We calculate the surface energy, work function and density of states near the Fermi level of 13 films with (010) faces with PBEsol in Quantum ESPRESSO, and the table below gives the results.

| crystal | crystal structure | film | surface energy (J/m²) | work function (eV) | DOS within 0.2 eV of the Fermi level (states/eV per atom) |
|---|---|---|---|---|---|
| In2AuSn2(010) | Fmm2 | 4.9 Å | 0.5 | 4.26 | 0.511 |
| Li2CuO2(010) | Immm | 7.4 Å | 0.7 | 3.13 | 0.658 |
| PtGe(010) | Pnma | 5.5 Å | 1.4 | 4.76 | 0.486 |
| Nb2SnS(010) | Imm2 | 5.3 Å | 1.5 | 4.28 | 1.045 |
| ZrTiN2(010) | Pmmn | 8.8 Å | 1.5 | 2.48 | 0.422 |
| Zr2NbCN2(010) | Imm2 | 9.1 Å | 1.6 | 2.79 | 0.388 |
| NiSi(010) | Pmmn | 9.8 Å | 1.9 | 4.95 | 0.353 |
| TiTaAl3Co(010) | Amm2 | 3.7 Å | 2.1 | 3.65 | 1.033 |
| ZrTiSi2(010) | P2_1/m | 3.7 Å | 2.1 | 4.07 | 0.727 |
| TiWSi4(010) | Amm2 | 5.0 Å | 2.1 | 4.73 | 0.559 |
| TaNbAl6(010) | C2/m | 7.7 Å | 2.2 | 4.41 | 0.568 |
| WMoSi4(010) | Cmmm | 11.7 Å | 2.7 | 4.49 | 0.402 |
| RhIr3(010) | C2/m | 5.4 Å | 3.4 | 5.01 | 1.866 |

RhIr3(010) has the highest density of states near the Fermi level in the table, 1.866 states/eV per atom, and NiSi(010) has the lowest density of states near the Fermi level, 0.353 states/eV per atom. No clear tendency connects density of states near the Fermi level and surface energy in the table.